**Results for single layers that contain sulfur, electron affinity, ionisation energy and band gap**

All 17 single layers that contain sulfur in the table were run through Quantum ESPRESSO with PBE to obtain their electron affinity, ionisation energy and band gap. Relaxation of the structures was done separately, with PBEsol, ahead of these runs.

| crystal | electron affinity (eV) | ionisation energy (eV) | band gap (eV) |
|---|---|---|---|
| ZrSnS4 | 6.222 | 6.52 | 0.29 |
| GeSnSe3S | 5.577 | 5.85 | 0.28 |
| GeSnS4 | 5.473 | 6.47 | 1.00 |
| Zr3SeS5 | 5.238 | 6.20 | 0.96 |
| Zr2Se3S | 5.202 | 5.64 | 0.44 |
| Hf3SeS5 | 5.058 | 6.13 | 1.08 |
| Bi4Te3S3 | 4.980 | 5.46 | 0.48 |
| PtSnS4 | 4.811 | 6.06 | 1.25 |
| Sn3S2O4 | 4.631 | 7.48 | 2.85 |
| HgBiSe2S | 4.463 | 5.18 | 0.71 |
| HgPSe2S | 4.318 | 5.77 | 1.46 |
| PdPtTe2S2 | 3.808 | 4.93 | 1.12 |
| Sn4S3O | 3.306 | 4.85 | 1.54 |
| Sn2SeS | 3.260 | 4.26 | 1.00 |
| Pb3SO6 | 3.152 | 5.92 | 2.77 |
| Pb2SO | 2.919 | 4.18 | 1.26 |
| Ba3SO6 | 1.377 | 4.41 | 3.03 |

Sorting by band gap roughly reverses the order by electron affinity, with a larger band gap usually meaning a smaller electron affinity. Not every pair follows the tendency. The band gap of Sn3S2O4 is larger than that of Sn2SeS (2.85 eV versus 1.00 eV), while its electron affinity of 4.631 eV is larger than the 3.260 eV of Sn2SeS. The largest band gap in the table belongs to Ba3SO6 (3.03 eV), the smallest band gap to GeSnSe3S (0.28 eV). Those that contain oxygen, 5 in number, average a band gap of 2.29 eV. For the other crystals the mean is 0.84 eV.